### Calculated surface energy and mean nearest-neighbour distance for films that contain tungsten

The surface energy and mean nearest-neighbour distance of 9 films that contain tungsten were computed at the PET-MAD-S 1.6 level with UPET 0.3.1. The table below collects the results.

| crystal | crystal structure | film | surface energy (J/m²) | mean nearest-neighbour distance (Å) |
|---|---|---|---|---|
| TaWN2(100) | Imm2 | 8.8 Å | 2.4 | 2.123 |
| TaWMo(010) | Fmm2 | 9.2 Å | 3.0 | 2.689 |
| NbWSi2Ge2(100) | C2/m | 16.3 Å | 1.6 | 2.601 |
| WMoC2(11-20) | P-6m2 | 8.7 Å | 3.7 | 2.117 |
| AlW2N(10-10) | P6_3/mmc | 7.4 Å | 3.1 | 2.245 |
| WSiGe(001) | Cmcm | 11.6 Å | 1.7 | 2.568 |
| ZrWN2O2(010) | Pc | 10.2 Å | 0.5 | 1.922 |
| NbW(010) | Cmmm | 9.0 Å | 2.8 | 2.721 |
| Al5W(10-10) | P6_322 | 4.3 Å | 2.1 | 2.611 |

The calculated mean nearest-neighbour distance was largest for NbW(010) (2.721 Å) and smallest for ZrWN2O2(010) (1.922 Å). In these results, surface energy and mean nearest-neighbour distance did not appear to be related in any clear way.